In the table I have put together the work function, density of states near the Fermi level and surface energy of 15 films that contain aluminium. I calculated every value myself in GPAW at the r2SCAN level.

```
crystal          crystal structure    film  work function (eV)  DOS within 0.2 eV of the Fermi level (states/eV per atom)  surface energy (J/m²)
SrAl4(100)                  I4/mmm  13.2 Å                 3.6                                                      0.266                   0.83
AlB2(10-11)                 P6/mmm   6.1 Å                 4.6                                                      0.270                   1.70
AlCuAg(100)                   I4mm   7.8 Å                 4.1                                                      0.298                   1.42
Al3CuAg(11-20)                P3m1   4.2 Å                 4.5                                                      0.330                   0.92
Al2Cu(111)            antifluorite  13.2 Å                 4.3                                                      0.386                   1.40
Al2Pt(110)            antifluorite   8.3 Å                 4.5                                                      0.404                   1.47
AlCu3Pt4(100)               I4/mmm   5.9 Å                 5.0                                                      0.409                   1.95
NbAlRu2(110)                P4/mmm   8.7 Å                 4.6                                                      0.496                   2.38
NbAl3(100)                  I4/mmm   7.6 Å                 4.4                                                      0.550                   2.19
Nb2Al3Cu(10-10)           P6_3/mmc   8.8 Å                 4.2                                                      0.567                   2.24
NbAlNi2(110)               Heusler   8.4 Å                 4.3                                                      0.732                   2.08
HfAl(110)                     Cmcm   9.3 Å                 3.1                                                      0.826                   2.29
TiTaAl3Co(010)                Amm2   3.7 Å                 3.5                                                      0.869                   2.03
NbAlCo2(110)                P4/mmm   7.8 Å                 4.5                                                      1.044                   2.57
TiAl(101)                   P4/mmm   9.2 Å                 4.4                                                      1.115                   1.86
```

I found the highest density of states near the Fermi level for TiAl(101), at 1.115 states/eV per atom, while the lowest belongs to SrAl4(100), at 0.266 states/eV per atom. In general I found that a higher density of states near the Fermi level goes together with a higher surface energy, but not in every case. I noticed at least one case that does not fit. With 1.115 states/eV per atom, the density of states near the Fermi level of TiAl(101) is higher than the 0.496 states/eV per atom of NbAlRu2(110), but the surface energy of TiAl(101) is lower, at 1.86 J/m² against 2.38 J/m². Averaged over the 5 crystals that contain copper, the density of states near the Fermi level is 0.398 states/eV per atom. For the remaining crystals the average is 0.657 states/eV per atom.